# Density, band gap and effective hole mass for crystals that contain zinc

Here we look at 15 crystals that contain zinc. Their density, band gap and effective hole mass were calculated with r2SCAN, using the unnamed plane-wave code, and are collected in the table.

| crystal | structure | density (g/cm³) | band gap (eV) | hole mass (mₑ) |
|---|---|---|---|---|
| ZnSi2SnO7 | C2 | 4.71 | 3.892 | 1.790 |
| Mg2ZnCdSe4 | I-42m | 4.34 | 2.240 | 0.408 |
| MgZnH3F | Amm2 | 3.14 | 2.078 | 0.655 |
| Mg2ZnHg3O6 | C2/m | 8.40 | 1.912 | 1.752 |
| Zn3AlInO6 | R3m | 5.73 | 1.869 | 1.173 |
| Zn2AlAgSe3S | Cm | 4.87 | 1.841 | 0.454 |
| ScZn3InO6 | R3m | 5.50 | 1.837 | 1.129 |
| ZnCd3SeS3 | Amm2 | 4.86 | 1.553 | 0.335 |
| ScZnTlO4 | R3m | 6.83 | 1.335 | 1.370 |
| CaZnO2 | P-6m2 | 4.12 | 1.300 | 1.141 |
| Zn3Si2GeP6 | C2 | 3.68 | 0.885 | 0.267 |
| Zn5Te3S2 | R3m | 5.17 | 0.789 | 0.278 |
| Zn3TeS2 | P3m1 | 4.79 | 0.767 | 0.294 |
| Zn2CdHg3Se3S3 | P31m | 6.45 | 0.532 | 0.177 |
| ZnCuAgSiTe4 | I-4 | 5.70 | 0.446 | 0.180 |

In this set, no crystal has a density above that of Mg2ZnHg3O6 (8.40 g/cm³), and none has one below that of MgZnH3F (3.14 g/cm³). If we sort the crystals by density, the band gap goes up and down without a clear pattern. The density is 5.73 g/cm³ for Zn3AlInO6 and 5.70 g/cm³ for ZnCuAgSiTe4, nearly the same. The band gap, however, is 1.869 eV for the first and 0.446 eV for the second. Keep in mind that these calculations cannot show whether every crystal listed can actually be made, and some are known only on paper.